In the table, 6 crystals of space group Amm2 that contain phosphorus are listed together with their band gaps, obtained from LDA calculations performed in FLEUR MaX-R8.1. The geometries were taken from an earlier relaxation with PBEsol. The mean atomic mass in the table is not a calculated result but follows from the chemical formula. Band gaps calculated with LDA are usually smaller than measured ones.

| crystal | band gap (eV) | mean atomic mass (u) |
|---|---|---|
| In4As3P | 0.000 | 89.38 |
| Sc3Ir2RuP3 | 0.000 | 79.26 |
| Al2In2SbP3 | 0.444 | 62.29 |
| AlGa2InP4 | 1.004 | 50.64 |
| Al4As3P | 1.204 | 45.46 |
| Al3InP4 | 1.268 | 39.96 |

In general, the band gap is smaller where the mean atomic mass is higher.